Listed below are 8 crystals of space group I4/mmm with their density of states near the Fermi level, density and volume per atom. The values were calculated in VASP at the PBEsol level.

| crystal | DOS within 0.2 eV of the Fermi level (states/eV per atom) | density (g/cm³) | volume per atom (Å³) |
|---|---|---|---|
| Ti4TaC5 | 0.22 | 7.1 | 10.16 |
| CsI3 | 1.10 | 5.2 | 40.89 |
| Zr2HfS6 | 0.19 | 5.2 | 19.61 |
| Zn2CdO3 | 0.04 | 7.3 | 11.01 |
| VPt8 | 1.01 | 20.2 | 14.70 |
| In2FeF4 | 0.72 | 5.3 | 16.26 |
| Pt2BC2 | 0.36 | 13.7 | 10.33 |
| BaZn2Si2 | 0.18 | 5.5 | 19.75 |

In most cases, a larger volume per atom went with a lower density. The tendency did not hold for VPt8 and Ti4TaC5. VPt8 had a volume per atom of 14.70 Å³ and a density of 20.2 g/cm³, while Ti4TaC5 had 10.16 Å³ and 7.1 g/cm³, so the larger volume per atom came with the higher density. VPt8 was denser than Ti4TaC5 despite its larger volume per atom. Its mean atomic mass of 179 u, against 43 u for Ti4TaC5, accounted for this. For Ti4TaC5 the volume per atom was 10.16 Å³ and the density 7.1 g/cm³. For Pt2BC2 the volume per atom was almost the same, 10.33 Å³, while the density was clearly different, 13.7 g/cm³. Of the crystals in the table, CsI3 had the largest volume per atom, at 40.89 Å³, and Ti4TaC5 the smallest, at 10.16 Å³.